### Band gap and refractive index of crystals that contain silicon

We take 7 crystals that contain silicon and compare their band gap and refractive index, calculated with AM05 using VASP. The crystal structures were relaxed beforehand with r2SCAN, a different method from the one used here.

\begin{tabular}{lrrr}
\hline
crystal & structure & band gap (eV) & long-wavelength refractive index \\
\hline
La2CdSiO6 & R-3 & 3.74 & 2.212 \\
Lu2Si2O7 & C2/m & 4.80 & 1.810 \\
BeAl2SiN4 & I-42m & 3.30 & 2.143 \\
Si2Ge3SnN8 & Pm & 2.32 & 2.214 \\
SiCN2 & Pmn2\_1 & 1.52 & 2.355 \\
Si5SnN8 & Pm & 3.06 & 2.132 \\
SiN & Pnnm & 1.56 & 2.296 \\
\hline
\end{tabular}

The largest band gap belongs to Lu2Si2O7, at 4.80 eV, and the smallest band gap to SiCN2, at 1.52 eV. On the whole, the crystals with a higher refractive index are the ones with a smaller band gap.

The trend fails for La2CdSiO6 and Si5SnN8. La2CdSiO6 leads in refractive index, 2.212 to 2.132, and yet its band gap of 3.74 eV is larger than the 3.06 eV of Si5SnN8. The refractive index barely separates La2CdSiO6 (2.212) from Si2Ge3SnN8 (2.214). The band gap does: 3.74 eV against 2.32 eV.